### Results for aluminium-doped crystals: maximum atomic spin moment, distance to the site's neighbours and substitution energy

The table below lists the maximum atomic spin moment, distance to the site's neighbours and substitution energy of 13 aluminium-doped crystals. All values were calculated with r2SCAN in the unnamed code.

```
crystal     crystal structure                      defect  max. spin moment of an atom (μB)  mean distance to neighbours (Å)  substitution energy (eV)
Si2GeO6                    C2  Al-doped, cell of 36 atoms                               0.2                           1.7360                      −1.1
YScSi2O7                   C2  Al-doped, cell of 33 atoms                               0.5                           1.7462                       2.7
SiGe4SnN8                 I-4  Al-doped, cell of 28 atoms                               0.1                           1.8712                      −1.5
BaGeB2O6                  R-3  Al-doped, cell of 70 atoms                               0.1                           1.8889                      −1.8
Mg2SiSnO6                  R3  Al-doped, cell of 40 atoms                               0.1                           1.9238                       1.8
PbO2                     Pa-3  Al-doped, cell of 48 atoms                               0.5                           1.9568                      −3.4
HfPbO3                    R3c  Al-doped, cell of 30 atoms                               0.2                           2.0071                      −0.4
Fe2B                   I4/mcm  Al-doped, cell of 24 atoms                               2.6                           2.3091                       1.8
GaFeCo2               Heusler  Al-doped, cell of 32 atoms                               3.0                           2.4505                      −0.6
BaSi2                  P4_332  Al-doped, cell of 48 atoms                               0.2                           2.5115                       0.3
FeNi4Pd2Pt               P4mm  Al-doped, cell of 32 atoms                               3.3                           2.6090                      −1.5
FeIr4                    I4/m  Al-doped, cell of 30 atoms                               3.2                           2.7069                      −1.2
MnPt3              Cu3Au type  Al-doped, cell of 32 atoms                               4.1                           2.7520                      −0.8
```

The maximum atomic spin moment and the distance to the site's neighbours mostly move in the same direction. A crystal with a larger maximum atomic spin moment usually also has a larger distance to the site's neighbours. Comparing Al-doped Si2GeO6 with Al-doped BaGeB2O6 shows an exception. The maximum atomic spin moment of Al-doped Si2GeO6 is larger (0.2 μB against 0.1 μB), while its distance to the site's neighbours is smaller (1.7360 Å against 1.8889 Å).

Al-doped YScSi2O7 and Al-doped Mg2SiSnO6 likewise go against the tendency. With a maximum atomic spin moment of 0.5 μB, Al-doped YScSi2O7 is above Al-doped Mg2SiSnO6 at 0.1 μB. Even so, the distance to the site's neighbours of Al-doped YScSi2O7 is smaller: 1.7462 Å against 1.9238 Å. Taking the 4 crystals that contain iron as one group, their mean maximum atomic spin moment is 3.0 μB. The remaining crystals have a mean of 0.7 μB. All defects considered here are neutral. Their energies refer to atoms exchanged with the pure elements.